### A table of band gaps for crystals that contain cadmium

For 10 crystals that contain cadmium, band gaps were computed with PySCF at the HSE06 level and are collected below. All structures had previously been relaxed at the PBEsol level. Mean atomic mass is derived from composition, not from the calculations.

```
crystal	structure	mean atomic mass (u)	band gap (eV)
HgCdTe2	R3m	142.05	0.3
ZnCdHg2Te4	I-42m	136.17	0.7
CdHg2PbSe4	P3m1	129.58	0.8
HgCdSe2	P-4m2	117.74	0.3
Cd3PbSe4	Amm2	107.54	0.7
Cd4Se3S	P-4m2	89.83	1.4
ZnCdSe2	P-4m2	83.93	1.5
ZnCdSe2	P3m1	83.93	1.5
Zn2CdSe3	P3m1	80.01	1.6
Zn2CdHgS4	P3m1	71.50	1.6
```

The data show a tendency for band gap to be smaller where mean atomic mass is higher. This does not hold for ZnCdHg2Te4 and HgCdSe2: ZnCdHg2Te4 has the higher mean atomic mass (136.17 u against 117.74 u), but its band gap is larger (0.7 eV against 0.3 eV).